Calculations with HSEsol in the unnamed plane-wave code give the minimum direct gaps of the 13 crystals of two elements collected in the table. All structures had first been relaxed with PBE, and the calculations were then done on them. The mean atomic mass needs no calculation of this kind, since it follows from the formula alone.

| crystal | minimum direct gap (eV) | mean atomic mass (u) |
|---|---|---|
| PbS (rock salt) | 0.834 | 119.63 |
| SiGe3 (R-3m) | 0.942 | 61.49 |
| CdO (wurtzite) | 0.975 | 64.20 |
| SiGe3 (C2/m) | 1.100 | 61.49 |
| In2O3 (C2/m) | 2.167 | 55.53 |
| WO3 (ReO3 type) | 2.656 | 57.96 |
| GaN (wurtzite) | 2.883 | 41.87 |
| ZnS (P6_3mc) | 3.107 | 48.72 |
| TiO2 (fluorite) | 3.220 | 26.62 |
| TiO2 (P4_2/mnm) | 3.280 | 26.62 |
| SnO2 (C222_1) | 3.680 | 50.24 |
| Ga2O3 (C2/m) | 3.697 | 37.49 |
| CO2 (C222_1) | 9.103 | 14.67 |

By and large, the mean atomic mass falls as the minimum direct gap rises in this table, so that a larger minimum direct gap usually means a lower mean atomic mass. An exception is SnO2: its minimum direct gap is larger than that of GaN (3.680 eV against 2.883 eV), yet its mean atomic mass is higher (50.24 u against 41.87 u). The largest minimum direct gap in the table belongs to CO2, at 9.103 eV, and the smallest to PbS, at 0.834 eV.